**Calculated volume per atom, formation energy and net spin moment per atom of crystals that contain fluorine**

Using VASP at the PBE+U level, the volume per atom, formation energy and net spin moment per atom were obtained for 13 crystals that contain fluorine. They are listed below.

```
crystal	structure	volume per atom (Å³)	formation energy (eV/atom)	net moment per atom (μB)
LiNiHgF6	P-31c	12.81	-2.15	0.000
BaCoCuF7	C2	13.81	-2.73	0.000
Na2Fe2O3F2	C2/m	15.59	-2.10	0.000
KCo3F10	Pma2	12.56	-2.29	0.000
Mn2SeO4F2	C2/c	11.93	-1.96	0.000
Sr2Ni7F18	P-1	12.25	-2.74	0.074
NaVAgF6	P1	15.41	-2.71	0.111
BaCr2F10	Fmm2	16.88	-3.07	0.308
Rb2LiV3F12	R-3m	16.10	-3.23	0.333
K2MnZnF7	Imma	15.24	-2.89	0.364
Cs2MnFeF6	R3m	17.84	-2.89	0.400
KTiFeF6	Imma	16.60	-3.17	0.556
LiMn2O3F	Pnma	11.21	-2.32	1.143
```

On the whole, the formation energy is lower where the net spin moment per atom is larger. LiMn2O3F and BaCr2F10 go against this: LiMn2O3F has the larger net spin moment per atom (1.143 μB against 0.308 μB), yet its formation energy is higher (-2.32 eV/atom against -3.07 eV/atom). For the 4 crystals that contain manganese, the mean net spin moment per atom is 0.477 μB. The remaining crystals give 0.154 μB.